For 6 crystals of space group Pmm2 that contain oxygen we give the mean nearest-neighbour distance, formation energy, band gap and density. All values were computed with r2SCAN using VASP 6.6.1.

| crystal | mean nearest-neighbour distance (Å) | formation energy (eV/atom) | band gap (eV) | density (g/cm³) |
|---|---|---|---|---|
| BaZr2PbO6 | 2.1908 | -3.2004 | 3.9 | 6.99 |
| SrZr2PbO6 | 2.1562 | -3.1811 | 3.9 | 6.56 |
| CaZr2PbO6 | 2.1143 | -3.1364 | 3.8 | 6.06 |
| SiGe3O8 | 1.8296 | -2.1060 | 3.1 | 5.78 |
| ZrTiPb2O6 | 2.0393 | -2.6629 | 2.7 | 7.82 |
| Ba2TiSnO6 | 2.1399 | -2.9761 | 2.7 | 6.57 |

- The mean nearest-neighbour distance tends to fall as the formation energy rises.
- The tendency does not hold for Ba2TiSnO6 and CaZr2PbO6. Although Ba2TiSnO6 has the higher formation energy of the two (-2.9761 eV/atom, -3.1364 eV/atom), its mean nearest-neighbour distance of 2.1399 Å is larger than the 2.1143 Å of CaZr2PbO6.
- The extremes of formation energy are SiGe3O8 with -2.1060 eV/atom and BaZr2PbO6 with -3.2004 eV/atom.
- Along CaZr2PbO6 -3.1364 eV/atom, SrZr2PbO6 -3.1811 eV/atom, BaZr2PbO6 -3.2004 eV/atom, where one element moves down its group, the formation energy falls throughout.